The volume per atom, effective electron mass and effective hole mass in this table rest on calculations with WC in SIESTA and cover 6 crystals of three elements. The formula gives the mean atomic mass directly. It is not an outcome of the calculations.

| crystal | structure | volume per atom (Å³) | electron mass (mₑ) | mean atomic mass (u) | hole mass (mₑ) |
|---|---|---|---|---|---|
| ScInN2 | R3m | 15.0 | 0.202 | 47 | 0.9 |
| MgSn3O4 | P2_1/m | 15.6 | 0.326 | 56 | 2.6 |
| LiCoO2 | R-3m | 8.0 | 1.507 | 24 | 3.7 |
| Ge3SnSe8 | C2 | 28.6 | 0.210 | 81 | 0.4 |
| Ca2Pt3O8 | R-3m | 13.2 | 1.551 | 61 | 2.8 |
| NaCoO2 | R-3m | 9.4 | 1.086 | 28 | 4.4 |

As a rule, the effective hole mass is smaller where the volume per atom is larger, with some exceptions. MgSn3O4 runs against this trend. Its volume per atom is larger than that of ScInN2 (15.6 Å³ against 15.0 Å³), yet its effective hole mass is larger (2.6 mₑ against 0.9 mₑ). No crystal here exceeds Ge3SnSe8 in volume per atom (28.6 Å³), and none falls below LiCoO2 (8.0 Å³).